### Calculated effective hole mass and density of crystals that contain gallium

We calculate the effective hole mass and density of 17 crystals that contain gallium. We use PBE and run the calculations in SIESTA. The table below shows the results.

| crystal | structure | hole mass (mₑ) | density (g/cm³) |
|---|---|---|---|
| Ga2AsP | P-4m2 | 0.12 | 4.487 |
| AlGa5N6 | Cm | 0.43 | 5.449 |
| ScAlGaIn3N6 | Cm | 0.42 | 5.513 |
| Sc2GaInO6 | R3 | 2.13 | 5.201 |
| GaBP2 | P3m1 | 0.33 | 3.635 |
| LiGaSeS | I2_12_12_1 | 0.52 | 3.487 |
| Al2GaIn2N5 | C2 | 0.44 | 5.436 |
| Y2ScGaN4 | P-42m | 1.42 | 4.580 |
| Al3GaSb2As2 | Fmm2 | 0.13 | 4.159 |
| AlGa2In3N6 | Cm | 0.24 | 5.963 |
| ScGaO3 | Cm | 3.48 | 4.655 |
| AlGaP2O8 | C2 | 2.98 | 2.826 |
| GaTlF4 | I-4m2 | 1.49 | 5.106 |
| Al4Ga2InAs6P | Cm | 0.18 | 4.124 |
| AlGaIn2N4 | Pm | 0.27 | 5.818 |
| Ga2In2SiO8 | C2/m | 3.97 | 5.288 |
| Al2GaInN4 | Pm | 0.55 | 4.988 |

AlGa2In3N6 has the highest density in the table, at 5.963 g/cm³. AlGaP2O8 has the lowest, at 2.826 g/cm³. We find no clear link between the density and the effective hole mass in these crystals.